For 8 crystals that contain nitrogen we calculated the net spin moments per atom with WC, running FLEUR MaX-R8.1, and the results are summarised below. The geometries used here come from an earlier relaxation with PBEsol. The mean atomic mass follows from the formula alone and needs no calculation.

| crystal | structure | mean atomic mass (u) | net moment per atom (μB) |
|---|---|---|---|
| ZrHfCrN3 | P3m1 | 61 | 0.00 |
| Cr2WMoN4 | Pmm2 | 55 | 0.19 |
| TiVCo6N2 | Fm-3m | 48 | 0.72 |
| CuMoN2 | P6_3/mmc | 47 | 0.00 |
| NbCrN2 | Fd-3m | 43 | 0.52 |
| ZrTi3CrN5 | Cm | 36 | 0.17 |
| TiCrCN | Cm | 31 | 0.00 |
| TiCrCN | R3m | 31 | 0.39 |

The values give no clear sign that mean atomic mass and net spin moment per atom are connected in this set.